The table covers 7 crystals of space group F-43m. Its columns give the longitudinal speed of sound, minimum direct gap and Debye temperature, as calculated with LDA in SIESTA.

```
crystal    longitudinal speed of sound (km/s)  minimum direct gap (eV)  elastic Debye temperature (K)
SiSn6O8                                   3.8                    1.435                            250
TiSiO4                                    9.0                    4.422                            456
Mg4SiSnO8                                 8.0                    3.209                            670
Mg4HfSiO8                                 7.4                    4.467                            604
MgGa4CdO8                                 6.8                    2.423                            505
HfMnIrGe                                  4.7                    0.146                            305
Li2CuSb                                   4.8                    1.223                            378
```

Most crystals with a larger minimum direct gap also show a higher longitudinal speed of sound. Compare SiSn6O8 and HfMnIrGe. The minimum direct gap is 1.435 eV for SiSn6O8 and 0.146 eV for HfMnIrGe. The longitudinal speed of sound is 3.8 km/s for SiSn6O8 and 4.7 km/s for HfMnIrGe. So SiSn6O8 has the larger minimum direct gap but the lower longitudinal speed of sound. The table holds 3 crystals that contain magnesium. The mean longitudinal speed of sound is 7.4 km/s for these and 5.6 km/s for the rest.